## Summary of minimum optical phonon frequency, maximum zone-centre phonon frequency without LO shift and mean nearest-neighbour distance across crystals that contain niobium

The table lists minimum optical phonon frequency, maximum zone-centre phonon frequency without LO shift and mean nearest-neighbour distance for 6 crystals that contain niobium, calculated with PBEsol in VASP 6.6.1. The mean atomic mass follows directly from the formula and is not a calculated value.

| crystal | structure | min. optical phonon at Γ (cm⁻¹) | max. phonon at Γ, no LO shift (cm⁻¹) | mean atomic mass (u) | mean nearest-neighbour distance (Å) |
|---|---|---|---|---|---|
| Nb2O5 | I4/mmm | -177.2 | 1001.8 | 38 | 1.904 |
| Ca2NbO4 | I4/mmm | -56.9 | 687.0 | 34 | 2.052 |
| NbV3C4 | Pm-3m | 215.3 | 734.1 | 37 | 2.111 |
| NbCrSiC | Pmm2 | 119.7 | 623.2 | 46 | 2.197 |
| NbAlCoRu | P4mm | 162.5 | 381.4 | 70 | 2.583 |
| TaNbAs2 | Imm2 | 133.4 | 274.4 | 106 | 2.599 |

Crystals with a higher maximum zone-centre phonon frequency without LO shift mostly have a smaller mean nearest-neighbour distance. The comparison between NbV3C4 and Ca2NbO4 breaks the pattern. The maximum zone-centre phonon frequency without LO shift is 734.1 cm⁻¹ for NbV3C4 and 687.0 cm⁻¹ for Ca2NbO4, but the mean nearest-neighbour distance of NbV3C4, 2.111 Å, is larger than the 2.052 Å found for Ca2NbO4. The mean nearest-neighbour distance spans 1.904 Å (Nb2O5) to 2.599 Å (TaNbAs2). Where the table gives a negative frequency, the mode is imaginary. This form of the structure is thus not stable.